# The band gap and effective electron mass of crystals that contain scandium

The values in the table below are the band gap and effective electron mass of 8 crystals that contain scandium, calculated with revTPSS using VASP 6.6.1. The crystal structures themselves had been relaxed beforehand with r2SCAN. The column with the mean atomic mass needs no calculation, as it is fixed by the formula. It is worth remembering that some of these crystals exist only on paper, and calculations of this kind don't show whether all of them can be made.

| crystal | structure | band gap (eV) | mean atomic mass (u) | electron mass (mₑ) |
|---|---|---|---|---|
| Sc3GaO6 | R3 | 4.478 | 30 | 1.77 |
| ScTaO4 | I4_1/a | 3.932 | 48 | 1.63 |
| BaScNbPbO6 | R3 | 2.887 | 58 | 0.82 |
| BaScNbSnO6 | R3m | 2.088 | 49 | 0.93 |
| ScAlIn2N4 | C2/m | 1.460 | 45 | 0.17 |
| Sc2AlIn2N5 | R-3m | 1.432 | 42 | 0.45 |
| La2ScAlSe6 | Fm-3m | 0.834 | 82 | 0.44 |
| Sc2Se3 | Pnma | 0.307 | 65 | 0.68 |

Sc3GaO6 comes out with the largest band gap in the table (4.478 eV), and Sc2Se3 with the smallest band gap (0.307 eV). The effective electron mass and the band gap broadly go together here, so that a larger effective electron mass usually comes with a larger band gap. An example that does not follow the pattern is Sc2Se3, whose effective electron mass of 0.68 mₑ exceeds the 0.17 mₑ of ScAlIn2N4, while the band gap of Sc2Se3 (0.307 eV) is smaller than that of ScAlIn2N4 (1.460 eV). The mean band gap is 3.346 eV for the 4 crystals that contain oxygen and 1.008 eV for all the others.